Calculated with PBE in GPAW, the density of states near the Fermi level and surface energy of 7 films with (0001) faces that contain copper are summarized in the following table.

```
crystal       crystal structure    film  DOS within 0.2 eV of the Fermi level (states/eV per atom)  surface energy (J/m²)
CoCu2(0001)               P-3m1  19.0 Å                                                       0.83                  1.417
Cu(0001)                    hcp  14.9 Å                                                       0.35                  1.240
Al2Cu(0001)           CdI2 type  12.4 Å                                                       0.42                  1.132
Al3Cu2(0001)              P-3m1  20.2 Å                                                       0.31                  1.116
Cu3Sn(0001)            P6_3/mmc   6.5 Å                                                       0.41                  0.917
CuAu2(0001)               P-3m1  13.4 Å                                                       0.30                  0.587
CuS(0001)              P6_3/mmc  13.7 Å                                                       0.24                  0.558
```

With few exceptions, the density of states near the Fermi level is higher where the surface energy is higher. One departure from this trend involves Cu(0001) and Al2Cu(0001): although the surface energy of Cu(0001) is higher (1.240 J/m² versus 1.132 J/m²), its density of states near the Fermi level, 0.35 states/eV per atom, is lower than that of Al2Cu(0001), 0.42 states/eV per atom. The surface energy ranges from 0.558 J/m² for CuS(0001) to 1.417 J/m² for CoCu2(0001).